### Computed formation energies for crystals that contain tantalum

We calculated the formation energies of 10 crystals that contain tantalum with PBEsol, using CP2K 2026.2. The results are given in the table. Unlike the other columns, the mean atomic mass comes from the formula, not from the calculations.

```
crystal	structure	formation energy (eV/atom)	mean atomic mass (u)
LaYTa2O8	P2	-3.3534	60
KLiTaNbO6	R3	-2.6847	42
Hf2Ta3NbN6	P-6m2	-1.6149	90
Zr2Ta3NbN6	P-6m2	-1.5874	75
Ta2NbN3	R32	-1.4647	83
Ta2WN3	P3	-1.1149	98
Ta4WC5	R-3m	-0.5617	97
Ta3Ga2	P4/mbm	-0.3255	136
Ta2NbCo12W	I4/mmm	-0.2112	84
SrTaZn4Sb4	P2/m	-0.0575	102
```

The formation energy ranges from −3.3534 eV/atom for LaYTa2O8 to −0.0575 eV/atom for SrTaZn4Sb4. Where the formation energy is higher, the mean atomic mass is usually higher too. For Ta2NbCo12W and Ta2WN3 the order is not as expected. Ta2NbCo12W has a higher formation energy (−0.2112 eV/atom against −1.1149 eV/atom) and a lower mean atomic mass (84 u against 98 u). The mean formation energy is −0.6293 eV/atom over the 3 crystals that contain tungsten and −1.5840 eV/atom over the remaining ones.